### Calculated electron affinity, minimum direct gap and ionisation energy for films that contain phosphorus

Below are the electron affinity, minimum direct gap and ionisation energy of 13 films that contain phosphorus. All values come from HSE06 calculations run in VASP 6.6.1. Geometries come from a prior relaxation with PBE.

```json
[
  {"crystal": "ZnGeP2(110)", "crystal structure": "I-42d", "film": "5.8 Å", "electron affinity (eV)": 4.95, "minimum direct gap (eV)": 1.0, "ionisation energy (eV)": 5.87},
  {"crystal": "Al3SbAsP(010)", "crystal structure": "Imm2", "film": "6.2 Å", "electron affinity (eV)": 4.91, "minimum direct gap (eV)": 0.9, "ionisation energy (eV)": 5.35},
  {"crystal": "AlGaSbP(11-20)", "crystal structure": "P3m1", "film": "6.2 Å", "electron affinity (eV)": 4.36, "minimum direct gap (eV)": 1.5, "ionisation energy (eV)": 5.48},
  {"crystal": "Al2AsP(11-20)", "crystal structure": "R3m", "film": "17.9 Å", "electron affinity (eV)": 4.22, "minimum direct gap (eV)": 2.2, "ionisation energy (eV)": 5.91},
  {"crystal": "Al3Sb2P(100)", "crystal structure": "I-4m2", "film": "8.5 Å", "electron affinity (eV)": 3.96, "minimum direct gap (eV)": 1.6, "ionisation energy (eV)": 5.29},
  {"crystal": "Li3PSe4(100)", "crystal structure": "I-42m", "film": "8.9 Å", "electron affinity (eV)": 3.92, "minimum direct gap (eV)": 2.2, "ionisation energy (eV)": 6.04},
  {"crystal": "AlIn2P3(11-20)", "crystal structure": "P3m1", "film": "8.2 Å", "electron affinity (eV)": 3.72, "minimum direct gap (eV)": 2.3, "ionisation energy (eV)": 5.87},
  {"crystal": "MgSiP2(010)", "crystal structure": "Pna2_1", "film": "12.1 Å", "electron affinity (eV)": 3.71, "minimum direct gap (eV)": 2.5, "ionisation energy (eV)": 6.14},
  {"crystal": "GaInAsP(11-20)", "crystal structure": "R3m", "film": "8.3 Å", "electron affinity (eV)": 3.62, "minimum direct gap (eV)": 1.9, "ionisation energy (eV)": 5.49},
  {"crystal": "AlP(10-10)", "crystal structure": "wurtzite", "film": "10.1 Å", "electron affinity (eV)": 3.60, "minimum direct gap (eV)": 2.7, "ionisation energy (eV)": 6.17},
  {"crystal": "Al4SbAsP2(11-20)", "crystal structure": "R3m", "film": "4.1 Å", "electron affinity (eV)": 3.48, "minimum direct gap (eV)": 2.6, "ionisation energy (eV)": 6.11},
  {"crystal": "Al4GaP5(100)", "crystal structure": "I-4m2", "film": "3.9 Å", "electron affinity (eV)": 3.47, "minimum direct gap (eV)": 3.2, "ionisation energy (eV)": 6.48},
  {"crystal": "Li2Zn2AsP(11-20)", "crystal structure": "R3m", "film": "8.3 Å", "electron affinity (eV)": 2.56, "minimum direct gap (eV)": 1.9, "ionisation energy (eV)": 4.50}
]
```

The electron affinity ranges from 2.56 eV for Li2Zn2AsP(11-20) to 4.95 eV for ZnGeP2(110). There is an inverse tendency: where the minimum direct gap is larger, the electron affinity is usually smaller. The tendency does not hold for MgSiP2(010) and Li2Zn2AsP(11-20). Although MgSiP2(010) has a larger minimum direct gap (2.5 eV against 1.9 eV), its electron affinity is larger (3.71 eV against 2.56 eV).